Formation energy, basal-plane Drude plasma energy and c-axis product of resistivity and mean free path of crystals of two elements

The following table summarizes the formation energy, basal-plane Drude plasma energy and c-axis product of resistivity and mean free path of 10 crystals of two elements, as calculated with the unnamed plane-wave code at the r2SCAN level.

```
crystal  structure  formation energy (eV/atom)  basal-plane Drude plasma energy (eV)  c-axis product of resistivity and mean free path (×10⁻¹⁶ Ω m²)
CdSi2    CdI2 type                      0.3029                                  6.22                                                           14.05
Ta3Cu2      I4/mmm                      0.0368                                  5.29                                                           35.24
AlAg          P3m1                     −0.0114                                  6.81                                                           13.87
Cu2Pt       I4/mmm                     −0.1339                                  7.47                                                           10.33
TiAl2        P-3m1                     −0.1591                                  5.78                                                           10.16
Pt4Mo         I4/m                     −0.2804                                  4.06                                                           12.43
TiH2        rutile                     −0.3355                                  2.29                                                           36.57
NbPd2       I4/mmm                     −0.3974                                  4.20                                                           11.09
CuO       P4_2/mmc                     −0.7115                                  3.05                                                            8.00
YAu2        I4/mmm                     −0.9316                                  4.81                                                           13.70
```

A higher formation energy is generally accompanied by a higher basal-plane Drude plasma energy, although the trend is not strict. Contrary to this tendency, TiH2 has a higher formation energy than YAu2 (−0.3355 eV/atom against −0.9316 eV/atom), while its basal-plane Drude plasma energy is lower (2.29 eV against 4.81 eV). The highest formation energy in the table is found for CdSi2 (0.3029 eV/atom), and the lowest for YAu2 (−0.9316 eV/atom).